**Volume per atom and density of crystals of space group P4/mmm**

10 crystals of space group P4/mmm with their volume per atom and density, calculated with PBE+D3(BJ) in CP2K 2026.2. Mean atomic mass: from the formula, not from the calculations.

| crystal | mean atomic mass (u) | volume per atom (Å³) | density (g/cm³) |
|---|---|---|---|
| SrSnPb2 | 155.18 | 30.52 | 8.44 |
| NaLuBiI | 133.46 | 30.11 | 7.36 |
| KLuSn2O6 | 54.75 | 13.31 | 6.83 |
| BaSr2PbO | 107.15 | 29.95 | 5.94 |
| CuSnPF | 58.06 | 17.36 | 5.55 |
| Al2AsN | 35.72 | 13.53 | 4.38 |
| CsRbBr2 | 94.55 | 37.95 | 4.14 |
| RbNaSn2I6 | 110.73 | 49.20 | 3.74 |
| Na2IBr | 63.20 | 29.34 | 3.58 |
| Mg2SO | 24.17 | 13.87 | 2.89 |

The largest volume per atom belongs to RbNaSn2I6 at 49.20 Å³, the smallest volume per atom to KLuSn2O6 at 13.31 Å³. On the whole, the larger the volume per atom, the higher the mean atomic mass.

For CsRbBr2 the volume per atom is larger than for NaLuBiI (37.95 Å³, 30.11 Å³), but the mean atomic mass is lower (94.55 u, 133.46 u). Likewise, RbNaSn2I6 has a larger volume per atom than SrSnPb2 (49.20 Å³ against 30.52 Å³) but a lower mean atomic mass (110.73 u against 155.18 u). 3 crystals contain sodium. Their mean volume per atom is 36.22 Å³, that of the others 22.36 Å³.